# Minimum direct gap, ionisation energy and electron affinity: single layers

We calculated the minimum direct gap, ionisation energy and electron affinity of 8 single layers with revPBE, using GPAW. The table collects the results. Before these calculations, the structures had been relaxed with r2SCAN.

```json
[
  {"crystal": "GeAsSe", "minimum direct gap (eV)": 2.0, "ionisation energy (eV)": 5.57, "electron affinity (eV)": 3.6},
  {"crystal": "Al3TeSeS", "minimum direct gap (eV)": 1.9, "ionisation energy (eV)": 5.56, "electron affinity (eV)": 3.7},
  {"crystal": "Ga3TeSeS", "minimum direct gap (eV)": 1.9, "ionisation energy (eV)": 5.54, "electron affinity (eV)": 3.7},
  {"crystal": "SnAsSe", "minimum direct gap (eV)": 1.8, "ionisation energy (eV)": 5.71, "electron affinity (eV)": 4.0},
  {"crystal": "In3TeSeS", "minimum direct gap (eV)": 1.6, "ionisation energy (eV)": 5.69, "electron affinity (eV)": 4.2},
  {"crystal": "BiSbTe3", "minimum direct gap (eV)": 1.1, "ionisation energy (eV)": 5.10, "electron affinity (eV)": 4.3},
  {"crystal": "PbAsSe", "minimum direct gap (eV)": 0.8, "ionisation energy (eV)": 5.64, "electron affinity (eV)": 4.8},
  {"crystal": "BiSbSe3", "minimum direct gap (eV)": 1.1, "ionisation energy (eV)": 5.51, "electron affinity (eV)": 4.8}
]
```

The minimum direct gap ranges from 0.8 eV for PbAsSe up to 2.0 eV for GeAsSe. Crystals with a larger electron affinity mostly have a smaller minimum direct gap. Mean minimum direct gap: 1.8 eV for the 3 crystals that contain sulfur, 1.4 eV for all others.